Point defects in crystals that contain molybdenum compared by gap between filled and empty levels, maximum atomic spin moment and distance to the site's neighbours

What follows is a table of gap between filled and empty levels, maximum atomic spin moment and distance to the site's neighbours for 7 point defects in crystals that contain molybdenum, all of it calculated with r2SCAN+rVV10 in VASP.

| crystal | crystal structure | defect | gap between filled and empty levels (eV) | max. spin moment of an atom (μB) | mean distance to neighbours (Å) |
|---|---|---|---|---|---|
| MoO3 | Pnma | 25% Ag | 0.00 | 0.89 | 1.98 |
| W2Mo2Se7S | P3m1 | Fe-doped, cell of 36 atoms | 0.00 | 2.90 | 2.51 |
| WMoTe4 | P-6m2 | Fe-doped, cell of 24 atoms | 0.00 | 2.72 | 2.67 |
| Mo2TeSe2S | P3m1 | 25% Cl | 0.00 | 0.86 | 2.59 |
| Mo2Te2SeS | P3m1 | Fe-doped, cell of 24 atoms | 0.00 | 2.56 | 2.65 |
| Mo4Te5Se3 | Pm | 12.5% Al | 0.02 | 0.48 | 2.66 |
| Mo4Te4Se3S | P3m1 | Ta-doped, cell of 48 atoms | 0.03 | 0.18 | 2.76 |

The maximum atomic spin moments range from 0.18 μB for Ta-doped Mo4Te4Se3S up to 2.90 μB for Fe-doped W2Mo2Se7S. The gap between filled and empty levels and the maximum atomic spin moment largely move against each other: the larger the one, the smaller the other, as a rule.